For 17 crystals of space group P-4m2, the table gives the estimated Vickers hardness and Poisson's ratio, all calculated in the unnamed code at the PBEsol level.

| crystal | estimated Vickers hardness (GPa) | Poisson's ratio |
|---|---|---|
| Al2AsP | 6 | 0.273 |
| SiGe3 | 8 | 0.212 |
| In2AsP | 4 | 0.296 |
| GaInAsP | 6 | 0.273 |
| GaIn3As2N2 | 4 | 0.370 |
| Ge3Sn | 5 | 0.244 |
| Al3AsP2 | 7 | 0.274 |
| In3AsP2 | 5 | 0.293 |
| In2AsN | 5 | 0.340 |
| AlInAs2 | 5 | 0.283 |
| GaInP2 | 6 | 0.271 |
| AlGa3Sb4 | 5 | 0.255 |
| Ga2AsP | 7 | 0.242 |
| GaInAs2 | 5 | 0.275 |
| Si3Ge | 9 | 0.224 |
| In2SbAs | 3 | 0.300 |
| AlGaIn2Sb4 | 4 | 0.282 |

In most cases, the crystals with a higher estimated Vickers hardness show a lower Poisson's ratio. Al3AsP2 and Ge3Sn go against the trend. With 7 GPa against 5 GPa, Al3AsP2 has the higher estimated Vickers hardness, yet its Poisson's ratio of 0.274 is higher than the 0.244 of Ge3Sn.

A further case is In2AsN compared with AlGaIn2Sb4. With 5 GPa against 4 GPa, the estimated Vickers hardness of In2AsN is higher, yet its Poisson's ratio is higher: 0.340 for In2AsN and 0.282 for AlGaIn2Sb4. The highest Poisson's ratio in the table belongs to GaIn3As2N2, at 0.370, and the lowest Poisson's ratio belongs to SiGe3, at 0.212.